Here we look at 11 crystals that contain arsenic. For each one, the elastic constant C11, mean nearest-neighbour distance, estimated Vickers hardness and minimum optical phonon frequency were computed with PBEsol, using VASP, and the results are collected in the table.

```
crystal,structure,C11 (GPa),mean nearest-neighbour distance (Å),estimated Vickers hardness (GPa),min. optical phonon at Γ (cm⁻¹)
Ga2BAs3,P3m1,150.23,2.26,7.9,56
AlIn3As4,I-42m,85.79,2.53,4.5,55
Al4AsP3,R3m,150.60,2.38,6.7,67
Al3GaSb2As2,R3m,104.52,2.52,4.8,42
Al4Sb2AsP,P3m1,110.37,2.50,4.9,39
Ga4As3P,P-43m,115.48,2.40,6.9,76
Al3AsP2,P-4m2,149.05,2.39,6.6,71
GaIn5SbAs5,P3m1,89.78,2.61,3.9,23
In3AsP2,P-4m2,110.90,2.57,4.6,44
Ga5AsP4,I-4,140.07,2.36,7.7,102
Ga2InAs3,P3m1,112.57,2.48,5.2,42
```

As a rough rule, crystals with a higher estimated Vickers hardness also tend to have a higher minimum optical phonon frequency. Not every pair follows this rule. Al4Sb2AsP has a higher estimated Vickers hardness than AlIn3As4 (4.9 GPa against 4.5 GPa), yet its minimum optical phonon frequency is lower: 39 cm⁻¹ against 55 cm⁻¹. A second case worth looking at involves Ga2BAs3 and Ga4As3P. Here Ga2BAs3 has the higher estimated Vickers hardness, with 7.9 GPa against 6.9 GPa for Ga4As3P. Its minimum optical phonon frequency, however, is lower, at 56 cm⁻¹ compared with 76 cm⁻¹ for Ga4As3P. Start by finding the ends of the range. Ga5AsP4 has the highest minimum optical phonon frequency in the table, 102 cm⁻¹, and GaIn5SbAs5 has the lowest minimum optical phonon frequency, 23 cm⁻¹. The 3 crystals that contain antimony have a mean minimum optical phonon frequency of 35 cm⁻¹. For the others the mean is 64 cm⁻¹.